# Tabulated minimum direct gaps for crystals of space group R-3m

For 9 crystals of space group R-3m, the minimum direct gaps were computed with Quantum ESPRESSO using AM05. The values are collected in the table below. The crystal structures had been relaxed beforehand with r2SCAN. Unlike the other columns, the mean atomic mass requires no calculation, since it is fixed by the formula.

| crystal | minimum direct gap (eV) | mean atomic mass (u) |
|---|---|---|
| CsPt2S3 | 1.3 | 103.2 |
| KPt2S3 | 1.2 | 87.6 |
| CsICl2 | 2.5 | 82.7 |
| RbICl2 | 2.4 | 70.8 |
| KICl2 | 2.4 | 59.2 |
| LaCuO2 | 2.5 | 58.6 |
| ZrHfO4 | 3.6 | 55.6 |
| HfGeO4 | 2.0 | 52.5 |
| MgCN2 | 4.7 | 16.1 |

Within this set, MgCN2 shows the largest minimum direct gap and KPt2S3 the smallest. Broadly speaking, mean atomic mass and minimum direct gap move in opposite directions: the crystals whose mean atomic mass is higher mostly show a smaller minimum direct gap. Counter to this trend, the mean atomic mass of CsICl2 (82.7 u) is higher than that of HfGeO4 (52.5 u), and yet the minimum direct gap of CsICl2 (2.5 eV) is larger than that of HfGeO4 (2.0 eV).